# A table of crystals of three elements and their refractive index, volume per atom and linear thermal expansion coefficient at 300 K

We calculated the refractive index, volume per atom and linear thermal expansion coefficient at 300 K of 8 crystals of three elements. The method was PBEsol, and the program was VASP 6.6.1. The results fill the table below.

```
crystal	structure	long-wavelength refractive index	volume per atom (Å³)	linear thermal expansion at 300 K (×10⁻⁶/K)
K7NaS4	P-43m	1.8	31.79	28.27
SrCu2O2	I4_1/amd	2.5	14.36	12.78
BPSe4	I-4	2.9	22.32	9.85
LuNbO4	I4_1/amd	2.0	13.65	3.57
CaCrO4	I4_1/amd	1.9	13.53	8.22
Ba2SnO4	I4/mmm	2.1	16.43	11.01
CsRb2I3	P-3m1	1.8	43.00	54.20
Cs2RbI3	P-3m1	1.9	44.56	53.45
```

- As a rule, the volume per atom goes up with the linear thermal expansion coefficient at 300 K. It is a tendency, not a law.
- SrCu2O2 and BPSe4 go against the trend. The linear thermal expansion coefficient at 300 K is 12.78 ×10⁻⁶/K for SrCu2O2 and 9.85 ×10⁻⁶/K for BPSe4. But the volume per atom is 14.36 Å³ for SrCu2O2 and 22.32 Å³ for BPSe4, so it is smaller for SrCu2O2.
- The linear thermal expansion coefficient at 300 K ranges from 3.57 ×10⁻⁶/K for LuNbO4 up to 54.20 ×10⁻⁶/K for CsRb2I3.